My calculations with GFN1-xTB in tblite gave the density of states near the Fermi level, maximum shift of a host atom and outward shift of the neighbours of the 10 germanium vacancies in crystals that contain carbon shown in the table.

| crystal | crystal structure | defect | DOS within 0.4 eV of the Fermi level (states/eV per atom) | max. shift of a host atom (Å) | mean outward shift of neighbours (Å) |
|---|---|---|---|---|---|
| Ge4SnC3 | P3m1 | Ge vacancy (site 4 of 4), cell of 31 atoms | 0.12 | 0.339 | 0.334 |
| Ge3C | P-4m2 | Ge vacancy (next to 4 Ge), cell of 31 atoms | 0.14 | 0.361 | −0.227 |
| GeC | Imm2 | Ge vacancy (site 2 of 3), cell of 29 atoms | 0.15 | 0.251 | 0.239 |
| Si3Ge3SnC | R3m | Ge vacancy (site 3 of 3), cell of 31 atoms | 0.16 | 0.374 | −0.104 |
| Si2Ge3C3 | P3m1 | Ge vacancy (site 2 of 3), cell of 31 atoms | 0.17 | 0.491 | −0.402 |
| Si4Ge11C | Pm | Ge vacancy (site 7 of 11), cell of 31 atoms | 0.23 | 0.113 | −0.024 |
| Si2GeC | P3m1 | Ge vacancy, +2% biaxial strain in the (0001) plane, cell of 35 atoms | 0.24 | 0.378 | 0.166 |
| Si6Ge5C | P3m1 | Ge vacancy (site 4 of 5), cell of 35 atoms | 0.28 | 2.812 | −0.675 |
| Si4Ge3C | P-43m | Ge vacancy, cell of 31 atoms | 0.30 | 0.354 | −0.289 |
| Si4Ge4SnC | Cm | Ge vacancy (site 4 of 4), cell of 29 atoms | 0.34 | 1.181 | −0.626 |

Of all the crystals in the table, the Ge vacancy in Si4Ge4SnC has the highest density of states near the Fermi level (0.34 states/eV per atom) and the Ge vacancy in Ge4SnC3 the lowest (0.12 states/eV per atom). In general I found that a higher density of states near the Fermi level goes together with a smaller outward shift of the neighbours, but not in every case. An example that breaks the pattern is the Ge vacancy in Si2GeC compared with the Ge vacancy in Ge3C. Its density of states near the Fermi level (0.24 states/eV per atom) is higher than that of the Ge vacancy in Ge3C (0.14 states/eV per atom), and still its outward shift of the neighbours (0.166 Å) is larger than the −0.227 Å of the Ge vacancy in Ge3C. The 7 crystals that contain silicon have a mean density of states near the Fermi level of 0.25 states/eV per atom, while the others have a mean of 0.14 states/eV per atom.